Minimum direct gap and effective electron mass of crystals that contain aluminium: calculated values

For 9 crystals that contain aluminium, the minimum direct gap and effective electron mass were calculated with GPAW at the GLLB-SC level. The results are given in the table. All structures had been relaxed previously, using r2SCAN. The column for the mean atomic mass is given by the formula and does not depend on the calculations. Such calculations leave open whether all of these crystals can be produced, and some of them exist only on paper.

| crystal | minimum direct gap (eV) | mean atomic mass (u) | electron mass (mₑ) |
|---|---|---|---|
| ScAlN2 (Pca2_1) | 3.693 | 24.99 | 0.79 |
| YAl3O6 (C2/m) | 8.159 | 26.58 | 0.45 |
| AlInB2N4 (Pm) | 2.086 | 27.43 | 0.39 |
| Al2GaInO6 (R3) | 5.853 | 33.45 | 0.36 |
| ScAlGa2N4 (Pm) | 4.472 | 33.43 | 0.29 |
| Al3In2BN6 (Cm) | 2.832 | 33.79 | 0.27 |
| GaAlN2 (Cm) | 4.640 | 31.18 | 0.26 |
| Al2Se3 (R3) | 2.742 | 58.18 | 0.22 |
| AlIn3N4 (C2/m) | 1.910 | 53.43 | 0.14 |

The mean atomic mass and the effective electron mass are found to change in opposite directions in most cases. Not every pair fits. For Al2GaInO6 the mean atomic mass is 33.45 u and the effective electron mass is 0.36 mₑ. For GaAlN2 they are 31.18 u and 0.26 mₑ. The effective electron mass of Al2GaInO6 is larger, although its mean atomic mass is higher. Among the crystals listed, the effective electron mass is largest for ScAlN2, at 0.79 mₑ, and smallest for AlIn3N4, at 0.14 mₑ.